This table holds 16 zinc vacancies. Its columns give the outward shift of the neighbours and defect formation energy. All values came from PBE calculations in VASP 6.6.1.

```
crystal	crystal structure	defect	mean outward shift of neighbours (Å)	defect formation energy (eV)
MgZnO2	Cmmm	Zn vacancy, cell of 31 atoms	0.25	5.71
MgZn5O6	R3	Zn vacancy (site 2 of 3), cell of 23 atoms	0.27	5.43
ZnO	wurtzite	Zn vacancy, cell of 35 atoms	0.22	5.24
Mg2ZnO3	Immm	Zn vacancy, cell of 29 atoms	0.12	4.54
Mg3Zn3SeS5	P3m1	Zn vacancy (next to 4 S), cell of 35 atoms	0.09	4.14
ZnS	zinc blende	Zn vacancy, cell of 31 atoms	-0.03	4.10
Zn2CdS3	P3m1	Zn vacancy (site 1 of 2), cell of 23 atoms	-0.01	3.97
Mg3ZnO4	Pm-3m	Zn vacancy, cell of 31 atoms	0.14	3.67
Zn2SeS	P-4m2	Zn vacancy, cell of 31 atoms	-0.07	3.52
ZnCd2Se2S	Imm2	Zn vacancy, cell of 29 atoms	-0.01	3.46
ZnSiH6	Imma	Zn vacancy, cell of 31 atoms	0.14	2.73
MgZnSe2	R-3m	Zn vacancy, cell of 27 atoms	0.13	2.00
ZnSe	I-4m2	Zn vacancy, −1% biaxial strain in the (001) plane, cell of 31 atoms	-0.13	1.79
ZnCr2Se4	spinel	Zn vacancy, cell of 27 atoms	-0.05	1.58
Zn3TeSeS	P3m1	Zn vacancy (next to 4 Te), cell of 35 atoms	-0.26	1.42
ZnTe	Imm2	Zn vacancy, −3% biaxial strain in the (110) plane, cell of 31 atoms	-0.22	1.13
```

- Of all the crystals, the Zn vacancy in MgZnO2 reached the highest defect formation energy: 5.71 eV. The Zn vacancy in ZnTe had the lowest defect formation energy: 1.13 eV.
- A larger outward shift of the neighbours generally went with a higher defect formation energy. This was a tendency, not a strict rule.
- The tendency failed for the Zn vacancy in ZnSiH6 and the Zn vacancy in ZnS. The Zn vacancy in ZnSiH6 had a larger outward shift of the neighbours (0.14 Å against -0.03 Å). But its defect formation energy of 2.73 eV was lower than the 4.10 eV of the Zn vacancy in ZnS.
- The same happened with the Zn vacancy in MgZnSe2 and the Zn vacancy in Zn2CdS3. The Zn vacancy in MgZnSe2 had a larger outward shift of the neighbours (0.13 Å for the Zn vacancy in MgZnSe2, -0.01 Å for the Zn vacancy in Zn2CdS3). But its defect formation energy was lower, at 2.00 eV compared with 3.97 eV.
- The 5 crystals that contain oxygen had a mean defect formation energy of 4.92 eV. The others averaged 2.71 eV.

The defects carried no charge. Their energies assumed atoms were exchanged with the pure elements.